### Crystals of space group C2 that contain sulfur: calculated Poisson's ratio, maximum zone-centre phonon frequency without LO shift and Young's modulus

Using MACE 0.3.16 at the MACE-MPA-0 level, we have calculated the Poisson's ratio, maximum zone-centre phonon frequency without LO shift and Young's modulus of 13 crystals of space group C2 that contain sulfur. The results are collected in the table below.

| crystal | Poisson's ratio | max. phonon at Γ, no LO shift (cm⁻¹) | Young's modulus (GPa) |
|---|---|---|---|
| Ga2Cu2TeS3 | 0.315 | 299 | 68 |
| CdCu2GeSe2S2 | 0.335 | 309 | 58 |
| MgCu2GeSe2S2 | 0.343 | 317 | 58 |
| Cu2GePbSe2S2 | 0.396 | 329 | 28 |
| Li2Ga2TeS3 | 0.277 | 340 | 48 |
| CaCu2GeSe2S2 | 0.392 | 352 | 30 |
| ZnAu2SiSe2S2 | 0.370 | 398 | 35 |
| Al2Cu2SeS3 | 0.324 | 406 | 78 |
| Al2Ag2SeS3 | 0.362 | 406 | 46 |
| Li2Al2SeS3 | 0.281 | 413 | 57 |
| ZnCu2SiSe2S2 | 0.328 | 435 | 71 |
| ZnAg2SiSe2S2 | 0.356 | 449 | 44 |
| Li2ZnSiSe2S2 | 0.291 | 474 | 50 |

The data provide no clear evidence of a correlation between the Poisson's ratio and the maximum zone-centre phonon frequency without LO shift. The maximum zone-centre phonon frequency without LO shift varies non-monotonically through ZnCu2SiSe2S2 435 cm⁻¹, ZnAg2SiSe2S2 449 cm⁻¹, ZnAu2SiSe2S2 398 cm⁻¹, a sequence in which only one element changes, down a single group. Comparing Li2Ga2TeS3 with Li2Al2SeS3, the Poisson's ratio is almost unchanged (0.277 and 0.281), yet the maximum zone-centre phonon frequency without LO shift separates them clearly, with 340 cm⁻¹ and 413 cm⁻¹.